**Computed formation energy, phonon-limited resistivity at 300 K, basal-plane product of resistivity and mean free path and minimum optical phonon frequency of crystals that contain silver**

This table holds the formation energy, phonon-limited resistivity at 300 K, basal-plane product of resistivity and mean free path and minimum optical phonon frequency that I calculated for 8 crystals that contain silver. The calculations were done with r2SCAN in the unnamed plane-wave code.

```json
[
  {"crystal": "InAg2Au", "structure": "P3m1", "formation energy (eV/atom)": -0.01, "resistivity from phonons at 300 K (μΩ cm)": 8, "basal-plane product of resistivity and mean free path (×10⁻¹⁶ Ω m²)": 13.1, "min. optical phonon at Γ (cm⁻¹)": 44},
  {"crystal": "AgPt", "structure": "WC type", "formation energy (eV/atom)": -0.07, "resistivity from phonons at 300 K (μΩ cm)": 4, "basal-plane product of resistivity and mean free path (×10⁻¹⁶ Ω m²)": 7.3, "min. optical phonon at Γ (cm⁻¹)": 60},
  {"crystal": "AgPd", "structure": "WC type", "formation energy (eV/atom)": -0.07, "resistivity from phonons at 300 K (μΩ cm)": 4, "basal-plane product of resistivity and mean free path (×10⁻¹⁶ Ω m²)": 8.2, "min. optical phonon at Γ (cm⁻¹)": 77},
  {"crystal": "Ag2F", "structure": "CdI2 type", "formation energy (eV/atom)": -0.85, "resistivity from phonons at 300 K (μΩ cm)": 15, "basal-plane product of resistivity and mean free path (×10⁻¹⁶ Ω m²)": 17.0, "min. optical phonon at Γ (cm⁻¹)": 79},
  {"crystal": "CuAg", "structure": "WC type", "formation energy (eV/atom)": 0.16, "resistivity from phonons at 300 K (μΩ cm)": 4, "basal-plane product of resistivity and mean free path (×10⁻¹⁶ Ω m²)": 7.6, "min. optical phonon at Γ (cm⁻¹)": 90},
  {"crystal": "TiAl2Ag", "structure": "P-6m2", "formation energy (eV/atom)": -0.22, "resistivity from phonons at 300 K (μΩ cm)": 24, "basal-plane product of resistivity and mean free path (×10⁻¹⁶ Ω m²)": 13.4, "min. optical phonon at Γ (cm⁻¹)": 93},
  {"crystal": "Zr2Ag", "structure": "I4/mmm", "formation energy (eV/atom)": -0.11, "resistivity from phonons at 300 K (μΩ cm)": 25, "basal-plane product of resistivity and mean free path (×10⁻¹⁶ Ω m²)": 17.5, "min. optical phonon at Γ (cm⁻¹)": 116},
  {"crystal": "Ag3Pd", "structure": "I4/mmm", "formation energy (eV/atom)": -0.07, "resistivity from phonons at 300 K (μΩ cm)": 2, "basal-plane product of resistivity and mean free path (×10⁻¹⁶ Ω m²)": 10.8, "min. optical phonon at Γ (cm⁻¹)": 117}
]
```

Sorting by basal-plane product of resistivity and mean free path shows a tendency: the crystals with a larger basal-plane product of resistivity and mean free path mostly have a higher phonon-limited resistivity at 300 K. Ag3Pd and AgPt are an exception. Ag3Pd has the larger basal-plane product of resistivity and mean free path (10.8 ×10⁻¹⁶ Ω m² against 7.3 ×10⁻¹⁶ Ω m²). Yet its phonon-limited resistivity at 300 K is lower, at 2 μΩ cm against 4 μΩ cm. The highest phonon-limited resistivity at 300 K in the table belongs to Zr2Ag (25 μΩ cm), the lowest to Ag3Pd (2 μΩ cm).